**Results for crystals of space group C2/c: volume per atom and density**

Below are the calculated volume per atom and density of 11 crystals of space group C2/c. The calculations used PET-OMat-S as implemented in UPET 0.3.1.

```
crystal,volume per atom (Å³),density (g/cm³)
AsO2,10.96,5.397
K3GaP2,37.81,1.822
CaMgSi2O6,11.42,3.147
BiSbO4,13.81,7.911
LiInW2O8,12.13,7.044
Ta2O5,12.38,8.466
Co2Ir,12.12,14.166
Ni3Pt,12.15,12.679
V2O5,10.66,4.049
BaN2,19.35,4.729
NaCu3F7,12.54,4.174
```

Knowing the density of a crystal in this set says little about its volume per atom. In these calculations the density is found as the ratio of mean atomic mass to volume per atom. When the mass is given in u and the volume in Å³, a factor of 1.6605 converts the ratio to g/cm³. Among the 6 crystals that contain oxygen, the volume per atom averages 11.89 Å³. For the remaining crystals, the average is 18.79 Å³. Of all the entries, K3GaP2 reaches the largest volume per atom and V2O5 the smallest, with 37.81 Å³ and 10.66 Å³ respectively.